**Calculated formation energy and band gap of crystals of space group C2/c**

This table gives formation energy and band gap for 12 crystals of space group C2/c. None of these values are measured. They come from HSE06 calculations carried out in the unnamed plane-wave code.

```
crystal,formation energy (eV/atom),band gap (eV)
Ta2O5,-2.93,4.7
SrCoGe2O6,-2.04,3.5
LaNbO4,-3.27,5.5
LaNbS4,-1.53,1.2
Ta2Se5,-0.61,0.4
V2O5,-2.26,2.8
CaO2,-1.98,5.5
ScBiS2,-1.39,0.0
LaBiO4,-1.97,2.7
ScSbS2,-1.29,0.0
AuSbTe,-0.14,0.8
BaTiS4,-1.48,2.3
```

The band gap and the formation energy tend to move in opposite directions here: a larger band gap usually comes with a lower formation energy. The trend does not hold for AuSbTe and ScBiS2. The band gap is 0.8 eV for AuSbTe and 0.0 eV for ScBiS2, while the formation energy is -0.14 eV/atom and -1.39 eV/atom respectively, so the formation energy of AuSbTe is higher.

CaO2 and V2O5 do not follow the tendency either. Although the band gap of CaO2 is larger (5.5 eV versus 2.8 eV), CaO2 has a formation energy that is higher than that of V2O5, -1.98 eV/atom versus -2.26 eV/atom. The 6 crystals that contain oxygen have a mean band gap of 4.1 eV, compared with 0.8 eV for the others.